Calculated effective electron mass, density and effective hole mass of 12 crystals that contain tin. Method r2SCAN+D3(BJ), program VASP.

```
crystal            structure  electron mass (mₑ)  density (g/cm³)  hole mass (mₑ)
RbSnCl3     cubic perovskite                0.16            3.116             0.1
SnO                   Pmn2_1                0.35            5.825             0.7
GeSn3Se4S4                P1                0.29            4.186             0.6
SrSnBr4               P4/nmm                0.58            4.642             1.0
ZrSn3Se2S6              C2/m                0.54            4.630             0.6
MgSnAs2                I-42d                0.09            4.475             0.2
SnSe2                   Ibam                0.51            4.665             0.6
SnPbI6                    R3                0.89            5.335             1.0
MgSn3O4                 P4mm                0.46            5.331             0.9
Si4SnC5                 P3m1                0.34            4.268             0.6
Ge3SnO8                 Cmmm                0.24            6.436             1.4
ZrSn2Se3S3                Cm                0.76            4.931             0.4
```

- Density ranges from 3.116 g/cm³ for RbSnCl3 to 6.436 g/cm³ for Ge3SnO8.
- On the whole, the higher the density, the larger the effective hole mass.
- Against the trend, SnO has a higher density than SrSnBr4, 5.825 g/cm³ against 4.642 g/cm³, while its effective hole mass of 0.7 mₑ is smaller than the 1.0 mₑ of SrSnBr4.
- The 3 crystals that contain oxygen have a mean density of 5.864 g/cm³, the others 4.472 g/cm³.